This table holds calculated Young's modulus, mean nearest-neighbour distance, transverse speed of sound and bulk modulus for 9 crystals of space group Pm. The calculations were done in MACE at the MACE-MPA-0 level.

| crystal | Young's modulus (GPa) | mean nearest-neighbour distance (Å) | transverse speed of sound (km/s) | bulk modulus (GPa) |
|---|---|---|---|---|
| Rb2Y2S3O | 59 | 2.7031 | 2.53 | 38.83 |
| K2Y2S3O | 64 | 2.6649 | 2.87 | 41.53 |
| Si14GeC | 113 | 2.2659 | 4.18 | 78.09 |
| Mn3Cu2AuSn2 | 85 | 2.6950 | 1.85 | 78.78 |
| Al4As3P | 92 | 2.4358 | 3.24 | 86.29 |
| Pt5RuSiGe2 | 100 | 2.4567 | 1.53 | 172.88 |
| Co3Pd3Si2Ge | 163 | 2.3272 | 2.62 | 180.79 |
| PtIr3Si3Ge | 233 | 2.4379 | 2.63 | 202.29 |
| Ta3Nb3C5N | 212 | 2.1522 | 2.75 | 258.16 |

- There is a tendency for the mean nearest-neighbour distance to be smaller when the Young's modulus is higher.
- The tendency does not hold for PtIr3Si3Ge and Si14GeC. With 233 GPa against 113 GPa, PtIr3Si3Ge has the higher Young's modulus, but with 2.4379 Å against 2.2659 Å, its mean nearest-neighbour distance is larger.
- No crystal in the table exceeds the mean nearest-neighbour distance of Rb2Y2S3O, which is 2.7031 Å, and none falls below that of Ta3Nb3C5N, which is 2.1522 Å.